Below are the volume per atom, formation energy and longitudinal speed of sound of 11 crystals of space group C2, each calculated with SevenNet-0 using SevenNet 0.13.0.

```
crystal        volume per atom (Å³)  formation energy (eV/atom)  longitudinal speed of sound (km/s)
LaLuSi2O7                    13.657                       -3.28                                6.03
Y4TaNb2SbO16                 12.725                       -2.99                                5.99
NaLiAl2Si4O12                10.267                       -2.79                                8.31
Al3BiO6                      14.182                       -2.51                                5.00
Si3SnO8                      16.543                       -2.46                                4.01
Al2BBiO6                     12.211                       -2.38                                5.13
Si3CO8                       12.391                       -2.32                                6.12
Li2Ga2TeO3                   17.969                       -1.57                                4.18
SnC2O6                       10.419                       -1.11                                5.23
Li2Ga2SeS3                   21.363                       -1.00                                4.35
Mg2Ge2AsP3                   23.287                       -0.32                                5.12
```

The volume per atom and the longitudinal speed of sound tend to move in opposite directions in this table. Compare LaLuSi2O7 with Al2BBiO6: LaLuSi2O7 has the larger volume per atom (13.657 Å³ versus 12.211 Å³), but a longitudinal speed of sound (6.03 km/s) that is higher than that of Al2BBiO6 (5.13 km/s).

A second exception: Mg2Ge2AsP3 has the larger volume per atom (23.287 Å³ against 16.543 Å³ for Si3SnO8), yet its longitudinal speed of sound is higher (5.12 km/s against 4.01 km/s). The highest longitudinal speed of sound in the table belongs to NaLiAl2Si4O12, at 8.31 km/s, and the lowest to Si3SnO8, at 4.01 km/s.